Calculated with rigid-ion Morse in LAMMPS, the density and volume per atom of 8 crystals that contain magnesium are listed here. The mean atomic mass column follows directly from each formula.

| crystal | density (g/cm³) | volume per atom (Å³) | mean atomic mass (u) |
|---|---|---|---|
| MgNiO2 (R-3m) | 5.10 | 9.357 | 28.75 |
| Mg2ZnO3 (Immm) | 4.79 | 9.367 | 27.00 |
| Mg5ZnO6 (P-3m1) | 4.14 | 9.447 | 23.57 |
| MgZnSi2GeO8 (Cm) | 4.27 | 10.353 | 26.65 |
| MgZnO2 (P-6m2) | 4.59 | 11.015 | 30.42 |
| MgGeO3 (C2/c) | 4.15 | 11.606 | 28.99 |
| Mg2SiGeSn2O10 (Cm) | 4.88 | 11.623 | 34.17 |
| MgZn2O3 (C222) | 4.76 | 11.807 | 33.84 |

Of all entries, MgZn2O3 has the largest volume per atom (11.807 Å³) and MgNiO2 the smallest (9.357 Å³). As a rule, though not in every case, the crystals with a larger volume per atom also have a higher mean atomic mass. An exception is Mg5ZnO6. Its volume per atom, 9.447 Å³, is larger than that of MgNiO2, 9.357 Å³, but its mean atomic mass, 23.57 u, is lower than the 28.75 u of MgNiO2. For the 3 crystals that contain germanium, the volume per atom averages 11.194 Å³. The remaining crystals average 10.199 Å³.